### Crystals that contain magnesium: minimum optical phonon frequency, maximum zone-centre phonon frequency without LO shift and mean nearest-neighbour distance

The following table gathers 10 crystals that contain magnesium, together with their minimum optical phonon frequency, maximum zone-centre phonon frequency without LO shift and mean nearest-neighbour distance as calculated at the PET-OMat-S+D3(BJ) level in UPET 0.3.1. The column with the mean atomic mass is derived from the formula and does not come from the calculations.

```
crystal,structure,min. optical phonon at Γ (cm⁻¹),"max. phonon at Γ, no LO shift (cm⁻¹)",mean nearest-neighbour distance (Å),mean atomic mass (u)
MgCdI4,C2/m,45,230.87,2.935,107
CaMg2BiAs,P3m1,82,264.06,2.804,75
MgZnTe2,P3m1,32,270.50,2.677,86
MgScSe2I,P2/m,-104,291.04,2.658,71
Mg3As2,Pn-3m,-61,360.20,2.653,45
MgPbBr2Cl2,Cm,48,257.01,2.649,77
Mg3BeTe4,P-43m,52,421.38,2.581,74
MgSc2Se4,R-3m,-28,357.05,2.541,61
MgB2I8,P-3m1,-39,531.89,2.306,96
MgZnO2,P3m1,130,536.37,1.981,30
```

On the whole, the maximum zone-centre phonon frequency without LO shift falls as the mean nearest-neighbour distance rises: where the mean nearest-neighbour distance is larger, the maximum zone-centre phonon frequency without LO shift is usually lower. You can see an exception in MgZnTe2 and MgPbBr2Cl2: MgZnTe2 has the larger mean nearest-neighbour distance of the two, 2.677 Å compared with 2.649 Å, and still its maximum zone-centre phonon frequency without LO shift (270.50 cm⁻¹) is higher than that of MgPbBr2Cl2 (257.01 cm⁻¹). Of all the crystals here, MgCdI4 has the largest mean nearest-neighbour distance (2.935 Å), while MgZnO2 has the smallest (1.981 Å). In the table of phonon frequencies, a negative entry is the usual way of writing an imaginary frequency, and whenever one appears it tells us that the structure is not stable in the form we gave it.